**Calculated mean nearest-neighbour distance and formation energy for crystals that contain antimony**

Calculations with RPBE in SIESTA gave the mean nearest-neighbour distance and formation energy listed here. The table holds 9 crystals that contain antimony.

```
crystal              mean nearest-neighbour distance (Å)  formation energy (eV/atom)
Zr4Co4BiSb3 (P-43m)                                 2.67                     -0.5672
Ga3SbP2 (Imm2)                                      2.47                     -0.3047
BSb (zinc blende)                                   2.31                      0.3628
K2NbSbO6 (Fm-3m)                                    2.19                     -1.8656
Pd3BiSbSe2 (C2/m)                                   2.62                     -0.3536
Ba3InCdSb4 (Cm)                                     3.21                     -0.8200
Ba3In2Sb4 (C2/m)                                    3.19                     -0.8169
SnSb7 (R-3)                                         3.03                      0.1192
InNi2Sb (Pmn2_1)                                    2.62                     -0.0417
```

BSb has the highest formation energy, at 0.3628 eV/atom. K2NbSbO6 has the lowest, at -1.8656 eV/atom. Formation energy does not tell us much about mean nearest-neighbour distance here. There is no clear pattern.